## Results for crystals of space group Cm: volume per atom and density of states near the Fermi level

The table lists 12 crystals of space group Cm with their volume per atom and density of states near the Fermi level. All values were calculated with r2SCAN in VASP.

```
crystal     volume per atom (Å³)  DOS within 0.2 eV of the Fermi level (states/eV per atom)
Zn3Sn2Se4S                  22.4                                                      0.072
BaNaP6                      23.3                                                      0.181
Al5Cu4Au                    14.4                                                      0.208
In4Ag5Sn                    21.6                                                      0.315
VMo2Si5Ge                   13.4                                                      0.324
SiSn3C2                     19.5                                                      0.344
TaNbWP3                     15.4                                                      0.349
Si3Pb5C2                    23.7                                                      0.351
GaAgTeSe                    23.4                                                      0.358
GePb6C                      29.2                                                      0.415
Ta5WN3                      13.2                                                      0.424
Nb5Se3S                     18.5                                                      0.510
```

In this table, the volume per atom and the density of states near the Fermi level show no clear relation.